This table lists the mean nearest-neighbour distance, minimum direct gap, ionisation energy and surface energy of 19 films that contain sulfur. We calculate all values with PBEsol in GPAW 26.7.0.

| crystal | crystal structure | film | mean nearest-neighbour distance (Å) | minimum direct gap (eV) | ionisation energy (eV) | surface energy (J/m²) |
|---|---|---|---|---|---|---|
| In2TeS(110) | Pmn2_1 | 7.8 Å | 2.70 | 0.755 | 5.449 | 0.2 |
| ZnCdSeS(11-20) | P3m1 | 8.0 Å | 2.37 | 1.861 | 5.885 | 0.3 |
| ZnCd3Se3S(010) | Cm | 8.3 Å | 2.46 | 1.709 | 5.876 | 0.3 |
| ZnCu2GeSe2S2(110) | Pmn2_1 | 10.0 Å | 2.27 | 0.996 | 4.976 | 0.3 |
| PbS(001) | rock salt | 8.8 Å | 2.85 | 0.836 | 4.413 | 0.3 |
| CsLiS(11-20) | P6_3/mmc | 4.3 Å | 2.59 | 2.024 | 3.400 | 0.3 |
| Cd2SeS(11-20) | R3m | 4.2 Å | 2.48 | 1.981 | 5.825 | 0.3 |
| TlBiS2(11-20) | R-3m | 8.2 Å | 2.69 | 1.458 | 4.734 | 0.3 |
| HgS(10-10) | P3_221 | 11.9 Å | 2.36 | 1.572 | 5.915 | 0.4 |
| CuBiS2(010) | Pnma | 9.7 Å | 2.32 | 0.898 | 4.799 | 0.4 |
| PdS2(010) | Pbca | 5.6 Å | 2.16 | 0.787 | 5.551 | 0.4 |
| ZnCd2SeS2(010) | Imm2 | 12.1 Å | 2.39 | 1.424 | 5.725 | 0.4 |
| NaBiS2(11-20) | R-3m | 8.0 Å | 2.62 | 1.935 | 4.767 | 0.4 |
| Zn3SeS2(100) | Imm2 | 7.7 Å | 2.29 | 2.273 | 5.934 | 0.5 |
| ZnS(10-10) | wurtzite | 16.4 Å | 2.29 | 2.202 | 5.982 | 0.5 |
| SnS2(110) | I-42d | 7.8 Å | 2.34 | 1.579 | 6.477 | 0.6 |
| SrAgSF(100) | P4/nmm | 4.0 Å | 2.43 | 1.216 | 4.616 | 0.7 |
| CsLuS2(11-20) | R-3m | 5.9 Å | 2.80 | 1.774 | 3.892 | 0.7 |
| BaS(110) | rock salt | 11.4 Å | 3.07 | 1.538 | 3.733 | 0.7 |

At 6.477 eV, the ionisation energy of SnS2(110) is the highest in the table. CsLiS(11-20) sits at the other end with 3.400 eV. Crystals with a larger mean nearest-neighbour distance mostly have a lower ionisation energy. ZnCdSeS(11-20) breaks the pattern relative to ZnCu2GeSe2S2(110). Its mean nearest-neighbour distance is larger (2.37 Å against 2.27 Å), while its ionisation energy is higher (5.885 eV against 4.976 eV).